### Crystals of space group R-3m that contain oxygen, calculated band gap and volume per atom

The following band gap and volume per atom of 12 crystals of space group R-3m that contain oxygen come from calculations I ran in VASP 6.6.1 with r2SCAN+rVV10.

```
crystal,band gap (eV),volume per atom (Å³)
LiHg3O2,0.00,19.4
LaOF,4.65,15.7
TlAuO2,0.00,14.3
NaTlO2,1.04,13.2
LiCu3O2,1.45,12.5
TaO2,0.00,12.1
NaScO2,4.54,11.5
ZrHfO4,3.98,10.8
Zr2HfNbO8,0.00,10.7
TaVO4,1.30,9.7
CuO2,0.00,9.6
Li3VNi3O8,0.00,9.0
```

- The volume per atom ranges from 9.0 Å³ for Li3VNi3O8 to 19.4 Å³ for LiHg3O2.
- I see no clear relation between volume per atom and band gap in this table.
- Although the volume per atom of ZrHfO4 (10.8 Å³) is close to that of Zr2HfNbO8 (10.7 Å³), their values of band gap, 3.98 eV and 0.00 eV, are well separated.